Density of states near the Fermi level and work function for a set of films that contain carbon

Each row is one of 19 films that contain carbon. The columns give the density of states near the Fermi level and work function. These were calculated in Quantum ESPRESSO with LDA. Before these calculations, the structures were relaxed with PBE.

<table>
<tr><th>crystal</th><th>crystal structure</th><th>film</th><th>DOS within 0.2 eV of the Fermi level (states/eV per atom)</th><th>work function (eV)</th></tr>
<tr><td>LaC2(110)</td><td>I4/mmm</td><td>5.6 Å</td><td>0.3</td><td>2.6</td></tr>
<tr><td>Zr2Hf3W5C5(11-20)</td><td>–</td><td>8 Å, Zr at the surface</td><td>0.7</td><td>3.6</td></tr>
<tr><td>Li3Ge2B3C13(010)</td><td>–</td><td>12 Å, Ge at the surface</td><td>0.1</td><td>3.8</td></tr>
<tr><td>HfWC(11-20)</td><td>–</td><td>8 Å, Hf at the surface</td><td>0.7</td><td>3.8</td></tr>
<tr><td>TaNbC2(110)</td><td>P4/mmm</td><td>11.2 Å</td><td>0.4</td><td>4.0</td></tr>
<tr><td>Li3Si2B3C13(010)</td><td>–</td><td>12 Å, Si at the surface</td><td>0.0</td><td>4.0</td></tr>
<tr><td>Ta2NbC3(001)</td><td>I4/mmm</td><td>20.2 Å</td><td>0.3</td><td>4.1</td></tr>
<tr><td>Hf3Ta2W5C5(11-20)</td><td>–</td><td>8 Å, Ta at the surface</td><td>0.6</td><td>4.1</td></tr>
<tr><td>ZrC(001)</td><td>rock salt</td><td>7.1 Å</td><td>0.2</td><td>4.2</td></tr>
<tr><td>TiTaC2(110)</td><td>P4/mmm</td><td>13.3 Å</td><td>0.3</td><td>4.2</td></tr>
<tr><td>HfC(001)</td><td>rock salt</td><td>7.0 Å</td><td>0.2</td><td>4.2</td></tr>
<tr><td>TiMoC(100)</td><td>I-4m2</td><td>8.5 Å</td><td>0.8</td><td>4.3</td></tr>
<tr><td>TiNb2CN2(10-10)</td><td>P-3m1</td><td>10.7 Å</td><td>0.4</td><td>4.3</td></tr>
<tr><td>NbVBC(110)</td><td>–</td><td>8 Å, Nb at the surface</td><td>0.4</td><td>4.4</td></tr>
<tr><td>MoC(11-20)</td><td>WC type</td><td>10.2 Å</td><td>0.5</td><td>4.6</td></tr>
<tr><td>Si2C(010)</td><td>C2/m</td><td>9.7 Å</td><td>0.2</td><td>4.8</td></tr>
<tr><td>V2BC(110)</td><td>–</td><td>8 Å, V at the surface</td><td>0.4</td><td>4.9</td></tr>
<tr><td>WC(10-10)</td><td>NiAs type</td><td>12.6 Å</td><td>0.3</td><td>5.0</td></tr>
<tr><td>VCrBC(110)</td><td>–</td><td>8 Å, Cr at the surface</td><td>0.7</td><td>5.1</td></tr>
</table>

The work function is largest for VCrBC(110) (5.1 eV) and smallest for LaC2(110) (2.6 eV). The density of states near the Fermi level varies without a clear pattern as the work function changes. Among the crystals, 3 contain vanadium. On average, their work function is 4.8 eV. The remaining crystals average 4.1 eV.